For this numerical experiment the formation energy and band gap of 10 crystals of space group R32 were calculated with SCAN, using VASP 6.6.1, and the results are collected in the following table.

```
crystal      formation energy (eV/atom)  band gap (eV)
Al2W3Mo3                          −0.17           0.00
Mo3P2C                            −0.30           0.00
TaW2N3                            −0.51           0.00
Mg3Zn3Se4O2                       −1.07           0.00
TaV2N3                            −1.33           0.00
Al2Ru3Mo3                         −0.25           0.00
Nb3Al2Mo3                         −0.24           0.00
BaZrAl2O6                         −3.26           3.52
SrZrAl2O6                         −3.39           3.96
CaZrAl2O6                         −3.46           4.20
```

The band gap and the formation energy broadly move in opposite directions, so that crystals whose band gap is larger usually have a lower formation energy. The formation energy spans a range from −3.46 eV/atom for CaZrAl2O6 up to −0.17 eV/atom for Al2W3Mo3.